## Surface energy and mean nearest-neighbour distance of films with (11-20) faces

Listed below are surface energy and mean nearest-neighbour distance of 17 films with (11-20) faces. Every value was calculated with MACE-MPA-0 using MACE 0.3.16.

```
crystal	crystal structure	film	surface energy (J/m²)	mean nearest-neighbour distance (Å)
TaNbC2(11-20)	P-6m2	9.3 Å	2.704	2.174
Nb2AlC(11-20)	P6_3/mmc	7.8 Å	2.319	2.292
AlN(11-20)	wurtzite	9.4 Å	2.122	1.859
MoSiC2(11-20)	P6_3mc	4.7 Å	2.119	1.873
Al3CoCu(11-20)	P3m1	4.0 Å	1.416	2.409
LaNi2Si(11-20)	R-3m	4.0 Å	1.334	2.467
AlInO3(11-20)	R3c	10.3 Å	1.236	1.923
PtTeSe(11-20)	P3m1	5.9 Å	0.664	2.521
GaP(11-20)	wurtzite	5.7 Å	0.648	2.337
Ga5As3P2(11-20)	R3m	5.9 Å	0.627	2.398
NaCrSe2(11-20)	R-3m	5.5 Å	0.615	2.581
CuBi(11-20)	NiAs type	8.8 Å	0.524	2.671
Cd2AgAuSb2(11-20)	R3m	7.1 Å	0.458	2.817
AlGaSbAs(11-20)	P3m1	10.6 Å	0.423	2.529
In2SbP(11-20)	R-3m	6.0 Å	0.348	2.753
Zn2Cd2HgS5(11-20)	R3m	4.1 Å	0.209	2.390
CdSnTe3(11-20)	R3m	8.9 Å	-0.008	2.877
```

At the top of the range, TaNbC2(11-20) reaches a surface energy of 2.704 J/m². At the bottom stands CdSnTe3(11-20) with -0.008 J/m². The mean nearest-neighbour distance and the surface energy tend to move in opposite directions: a crystal whose mean nearest-neighbour distance is larger usually has a lower surface energy. Compare NaCrSe2(11-20) with Zn2Cd2HgS5(11-20): NaCrSe2(11-20) has the larger mean nearest-neighbour distance, 2.581 Å against 2.390 Å, and still its surface energy (0.615 J/m²) is higher than that of Zn2Cd2HgS5(11-20) (0.209 J/m²). For the 3 crystals that contain carbon, the mean surface energy comes to 2.381 J/m². The other crystals give a mean of 0.758 J/m².